Computed formation energy and mean nearest-neighbour distance for crystals that contain nickel

Below are PBEsol values of formation energy and mean nearest-neighbour distance for 10 crystals that contain nickel, all calculated with the unnamed plane-wave code.

```
crystal             formation energy (eV/atom)  mean nearest-neighbour distance (Å)
NiAuF6 (P3)                             −1.225                               1.9203
ZnNi2O4 (I4_1/a)                        −1.030                               1.9081
Ni6Si2Ge (P-6)                          −0.535                               2.3208
La2AlGaNi8 (P-6m2)                      −0.411                               2.4977
Co2Ni2SiGe3 (P1)                        −0.410                               2.2983
CoNiSi2Ge2 (R-3m)                       −0.371                               2.3367
NiBiP (Pca2_1)                          −0.154                               2.3775
Zn2Ni2BiAs (P4mm)                       −0.055                               2.5579
FeNi7 (C2/m)                            −0.032                               2.4493
NiCu2Ag (P2)                             0.142                               2.5792
```

The formation energy is usually higher where the mean nearest-neighbour distance is larger. Compared with CoNiSi2Ge2, La2AlGaNi8 has a larger mean nearest-neighbour distance (2.4977 Å versus 2.3367 Å) and yet a lower formation energy (−0.411 eV/atom versus −0.371 eV/atom). The mean nearest-neighbour distance is largest for NiCu2Ag, at 2.5792 Å, and smallest for ZnNi2O4, at 1.9081 Å.